**Calculated elastic constant C13, elastic constant C12 and elastic constant C33 of crystals that contain tin**

The table lists the elastic constant C13, elastic constant C12 and elastic constant C33 of 10 crystals that contain tin. All values were calculated with rigid-ion Morse in LAMMPS 22 Jul 2025.

| crystal | structure | C13 (GPa) | C12 (GPa) | C33 (GPa) |
|---|---|---|---|---|
| Ba4Zr3SnO12 | P4/mmm | 86.69 | 85.57 | 343.4 |
| Ba3Zr2SnO9 | P-3m1 | 111.65 | 101.52 | 286.7 |
| Ba2CaSn3O9 | P-3m1 | 93.40 | 94.24 | 274.7 |
| Ba2GeSnO6 | P4/mmm | 122.98 | 116.80 | 273.1 |
| MnSnO3 | R3c | 114.78 | 104.62 | 258.6 |
| MgTiZnSnO6 | R3 | 76.75 | 120.58 | 238.8 |
| TiCo2SnO6 | R3 | 73.88 | 116.71 | 230.0 |
| MgSnO3 | R-3 | 84.26 | 115.67 | 225.7 |
| Ba3Sn2O7 | I4/mmm | 68.52 | 73.07 | 204.5 |
| Li8SnO6 | P6_3cm | 75.90 | 100.70 | 165.2 |

Sorted by elastic constant C13, the crystals show no orderly pattern in their elastic constants C12.